For 13 crystals that contain boron, Poisson's ratio, elastic constant C12, Young's modulus and elastic constant C13 were calculated with SevenNet-l3i5 using SevenNet. The results are listed below.

| crystal | Poisson's ratio | C12 (GPa) | Young's modulus (GPa) | C13 (GPa) |
|---|---|---|---|---|
| ZrRu3B2 (P6/mmm) | 0.351 | 201 | 228 | 206 |
| ZrIr3B2 (P6/mmm) | 0.372 | 202 | 211 | 253 |
| AlBN2 (R3m) | 0.326 | 229 | 263 | 117 |
| Ag2BC2 (I4/mmm) | 0.443 | 133 | 34 | 62 |
| LiAuB2C2 (P-3m1) | 0.310 | 198 | 129 | -9 |
| HfB2 (P6/mmm) | 0.245 | 175 | 392 | 131 |
| LiSiBS4 (I-4) | 0.256 | 17 | 62 | 36 |
| LaAl2B (P6_222) | 0.385 | 72 | 49 | 53 |
| ZrRh3B2 (P6/mmm) | 0.368 | 172 | 183 | 209 |
| W5SiB2 (I4/mcm) | 0.362 | 255 | 275 | 295 |
| SmB5C (P4mm) | 0.338 | 62 | 160 | 81 |
| GaBSbAs (R3m) | 0.314 | 43 | 76 | 47 |
| Cr4FeCoB4 (P4/m) | 0.312 | 201 | 345 | 268 |

Values of elastic constant C13 range from -9 GPa for LiAuB2C2 to 295 GPa for W5SiB2. Crystals with a higher elastic constant C13 mostly have a higher Young's modulus as well. An exception: Ag2BC2 has an elastic constant C13 of 62 GPa against -9 GPa for LiAuB2C2, so the higher value, but a Young's modulus of 34 GPa against 129 GPa, which is lower. Of the crystals, 3 contain carbon. Their elastic constant C13 averages 45 GPa, against 162 GPa for the remainder.